The density of states near the Fermi level and maximum atomic spin moment of films with (010) faces that contain boron

Listed below are the density of states near the Fermi level and maximum atomic spin moment of 7 films with (010) faces that contain boron, each of them calculated at the PBEsol level with Quantum ESPRESSO.

```
crystal            crystal structure                     film  DOS within 0.2 eV of the Fermi level (states/eV per atom)  max. spin moment of an atom (μB)
Fe3Co2Ni5B10(010)                  –   7 Å, Co at the surface                                                        0.6                               0.8
FeNiB2(010)                   Pmc2_1                   11.7 Å                                                        0.5                               1.2
MnFeB2(010)                   Pmc2_1                   12.1 Å                                                        0.6                               2.0
Mn2Fe3Ni5B10(010)                  –   7 Å, Mn at the surface                                                        0.5                               2.5
AlCo3B2(010)                       –  11 Å, Al at the surface                                                        0.7                               0.5
Ga2Fe3B10(010)                     –   8 Å, Ga at the surface                                                        0.3                               0.7
CoNiB(010)                      Ima2                    4.9 Å                                                        1.1                               1.2
```

The highest density of states near the Fermi level in the table is found for CoNiB(010), namely 1.1 states/eV per atom, and the lowest for Ga2Fe3B10(010), namely 0.3 states/eV per atom. In this table, the maximum atomic spin moment and the density of states near the Fermi level do not appear to be related in any clear way. The mean density of states near the Fermi level is 0.8 states/eV per atom among the 3 crystals that contain cobalt and 0.5 states/eV per atom among those that do not.